Here you find 8 selenium-doped crystals with their change in volume per atom, distance to the site's neighbours and gap between filled and empty levels, each calculated with PBEsol in the unnamed plane-wave code.

| crystal | crystal structure | defect | change in volume (%) | mean distance to neighbours (Å) | gap between filled and empty levels (eV) |
|---|---|---|---|---|---|
| GeS2 | Fdd2 | Se-doped, cell of 36 atoms | 0.8 | 2.3608 | 2.3 |
| Ga7InAs8 | Cm | Se-doped, cell of 32 atoms | 1.0 | 2.5902 | 0.0 |
| KCl | Immm | Se-doped, −1% biaxial strain in the (110) plane, cell of 32 atoms | 1.2 | 3.2129 | 0.2 |
| GaInSb2 | P1 | Se-doped, cell of 36 atoms | -0.2 | 2.6961 | 0.0 |
| In3AsP2 | P3m1 | Se-doped, cell of 24 atoms | 2.3 | 2.7387 | 0.0 |
| AlGa10InAs2P10 | P1 | Se-doped, cell of 24 atoms | 1.3 | 2.5343 | 0.0 |
| SiO2 | P1 | Se-doped, cell of 60 atoms | 1.5 | 2.2402 | 4.3 |
| TiAl2O5 | Cmcm | Se-doped, cell of 48 atoms | 4.7 | 2.3540 | 1.9 |

If you average the gap between filled and empty levels over the 4 crystals that contain indium, you get 0.0 eV. For the remaining crystals you get 2.2 eV. Sort the table by distance to the site's neighbours, and the gap between filled and empty levels mostly decreases along it. The tendency breaks for Se-doped KCl and Se-doped Ga7InAs8. With 3.2129 Å against 2.5902 Å, the distance to the site's neighbours of Se-doped KCl is larger, yet its gap between filled and empty levels (0.2 eV) is larger than that of Se-doped Ga7InAs8 (0.0 eV).